On the formation energy, elastic constant C11 and elastic constant C33 of crystals of space group R3m that contain sulfur

The following table gives the calculated formation energy, elastic constant C11 and elastic constant C33 of 13 crystals of space group R3m that contain sulfur. The calculations were carried out with PET-OMAD-S in UPET.

| crystal | formation energy (eV/atom) | C11 (GPa) | C33 (GPa) |
|---|---|---|---|
| In2CS | 0.26 | 134 | 127 |
| Ga2CS | -0.07 | 212 | 155 |
| HgSnTeS | -0.10 | 53 | 28 |
| NaBS2 | -0.34 | 23 | 133 |
| Cd2Pb3Te2S3 | -0.43 | 80 | 76 |
| Al2CS | -0.45 | 219 | 178 |
| Cd4Te2SeS | -0.46 | 70 | 77 |
| Cd7SeS6 | -0.62 | 86 | 91 |
| ZnAlPS | -0.71 | 138 | 151 |
| MgHgS2 | -0.80 | 84 | 83 |
| Mg3Zn4Se5S2 | -0.94 | 93 | 104 |
| Mg3Zn4HgS8 | -0.95 | 101 | 115 |
| Mg3CdSeS3 | -1.17 | 79 | 84 |

The values of the formation energy are scattered without apparent order when they are set against the elastic constant C33. Averaged over the 4 crystals that contain magnesium, the formation energy amounts to -0.96 eV/atom. For the rest of the table the corresponding mean is -0.32 eV/atom. The values of the formation energy extend from -1.17 eV/atom, obtained for Mg3CdSeS3, up to 0.26 eV/atom, obtained for In2CS.